### Overview of surface energy and mean nearest-neighbour distance for films that contain sulfur

For 9 films that contain sulfur, the table lists surface energy and mean nearest-neighbour distance. These are calculated values, obtained with PET-OMat-S+D3(BJ) in UPET.

```
crystal           crystal structure   film  surface energy (J/m²)  mean nearest-neighbour distance (Å)
RuS2(100)                      Pnnm  6.8 Å                   1.98                                2.194
MgZn4Se4S(11-20)                R3m  6.0 Å                   0.59                                2.391
ZnCd2SeS2(100)                 Imm2  6.1 Å                   0.57                                2.397
ZnS(11-20)                 wurtzite  3.8 Å                   0.55                                2.264
SnS2(001)                     Fd-3m  5.3 Å                   0.50                                2.486
CdZnS2(11-20)                  P3m1  7.9 Å                   0.49                                2.369
CsGaS2(001)                    C2/c  5.5 Å                   0.45                                2.513
CdHgS2(11-20)                  P3m1  8.3 Å                   0.41                                2.504
AgBiS2(11-20)                  R-3m  4.1 Å                   0.31                                2.415
```

The mean nearest-neighbour distance ranges from 2.194 Å for RuS2(100) up to 2.513 Å for CsGaS2(001). If you compare two crystals, the one with the larger mean nearest-neighbour distance usually has the lower surface energy. There are exceptions, such as MgZn4Se4S(11-20) compared with ZnS(11-20). The mean nearest-neighbour distance is larger for MgZn4Se4S(11-20), at 2.391 Å rather than 2.264 Å, and yet the surface energy is higher, at 0.59 J/m² rather than 0.55 J/m².